Computed maximum zone-centre phonon frequency without LO shift, minimum optical phonon frequency and bulk modulus, crystals of three elements

Listed below are 9 crystals of three elements with their maximum zone-centre phonon frequency without LO shift, minimum optical phonon frequency and bulk modulus. All values were calculated with vdW-DF3-opt2, using Quantum ESPRESSO 7.5.

```json
[
  {"crystal": "GaInS3", "structure": "P6_3/mmc", "max. phonon at Γ, no LO shift (cm⁻¹)": 360.96, "min. optical phonon at Γ (cm⁻¹)": -137.85, "bulk modulus (GPa)": 75.0},
  {"crystal": "GaInSe3", "structure": "P6_3/mmc", "max. phonon at Γ, no LO shift (cm⁻¹)": 254.61, "min. optical phonon at Γ (cm⁻¹)": -122.46, "bulk modulus (GPa)": 57.7},
  {"crystal": "La3MgO", "structure": "Pm-3m", "max. phonon at Γ, no LO shift (cm⁻¹)": 336.17, "min. optical phonon at Γ (cm⁻¹)": 77.04, "bulk modulus (GPa)": 59.7},
  {"crystal": "Zn2BeS3", "structure": "Imm2", "max. phonon at Γ, no LO shift (cm⁻¹)": 539.47, "min. optical phonon at Γ (cm⁻¹)": 95.45, "bulk modulus (GPa)": 81.4},
  {"crystal": "InNi2Cu", "structure": "P4/mmm", "max. phonon at Γ, no LO shift (cm⁻¹)": 244.04, "min. optical phonon at Γ (cm⁻¹)": 120.02, "bulk modulus (GPa)": 156.3},
  {"crystal": "Y3MgO", "structure": "Pm-3m", "max. phonon at Γ, no LO shift (cm⁻¹)": 368.90, "min. optical phonon at Γ (cm⁻¹)": 125.27, "bulk modulus (GPa)": 72.8},
  {"crystal": "InNiSb", "structure": "half-Heusler", "max. phonon at Γ, no LO shift (cm⁻¹)": 153.01, "min. optical phonon at Γ (cm⁻¹)": 137.10, "bulk modulus (GPa)": 86.8},
  {"crystal": "PdPtSi", "structure": "half-Heusler", "max. phonon at Γ, no LO shift (cm⁻¹)": 319.92, "min. optical phonon at Γ (cm⁻¹)": 176.09, "bulk modulus (GPa)": 194.3},
  {"crystal": "PtIrSi", "structure": "half-Heusler", "max. phonon at Γ, no LO shift (cm⁻¹)": 357.24, "min. optical phonon at Γ (cm⁻¹)": 183.37, "bulk modulus (GPa)": 245.1}
]
```

The bulk modulus and the minimum optical phonon frequency broadly rise together in this table. GaInS3 and La3MgO are an exception. The bulk modulus of GaInS3, 75.0 GPa, exceeds that of La3MgO, 59.7 GPa, yet the minimum optical phonon frequency of GaInS3 is lower: -137.85 cm⁻¹ against 77.04 cm⁻¹. The bulk modulus ranges from 57.7 GPa for GaInSe3 to 245.1 GPa for PtIrSi. Frequencies below zero in the table are imaginary. They show that this form of the structure is not stable.